### Calculated band gap, electron affinity and ionisation energy of single layers

Here we look at 9 single layers. For each one, the table gives the band gap, electron affinity and ionisation energy, calculated with PBE+SOC using GPAW. Keep in mind that the structures were first relaxed with PBE, and only then were the values calculated with another method.

| crystal | band gap (eV) | electron affinity (eV) | ionisation energy (eV) |
|---|---|---|---|
| WMoSe2S2 | 1.39 | 3.9 | 5.315 |
| WMoSe4 | 1.27 | 3.8 | 5.052 |
| Sb2S3 | 0.61 | 5.3 | 5.903 |
| WMoS4 | 1.54 | 4.2 | 5.705 |
| VReMo2S8 | 1.30 | 4.5 | 5.756 |
| GeSnSe4 | 0.28 | 5.5 | 5.821 |
| Sb2Te3 | 0.35 | 4.6 | 4.959 |
| Sb2Se3 | 0.42 | 5.1 | 5.478 |
| V3ReS8 | 0.18 | 5.8 | 5.977 |

As a general tendency, the electron affinity is larger where the ionisation energy is higher. WMoSe2S2 and Sb2Te3 go against this. With 5.315 eV, WMoSe2S2 has the higher ionisation energy (for Sb2Te3 it is 4.959 eV), but the electron affinity of WMoSe2S2, 3.9 eV, is smaller than that of Sb2Te3, 4.6 eV.

VReMo2S8 and Sb2Se3 are another exception: VReMo2S8 has the higher ionisation energy (5.756 eV against 5.478 eV), yet its electron affinity is smaller than that of Sb2Se3 (4.5 eV against 5.1 eV). The ionisation energy runs from 4.959 eV for Sb2Te3 up to 5.977 eV for V3ReS8. If you take only the 5 crystals that contain sulfur, their ionisation energy averages 5.731 eV, compared with 5.327 eV for the rest.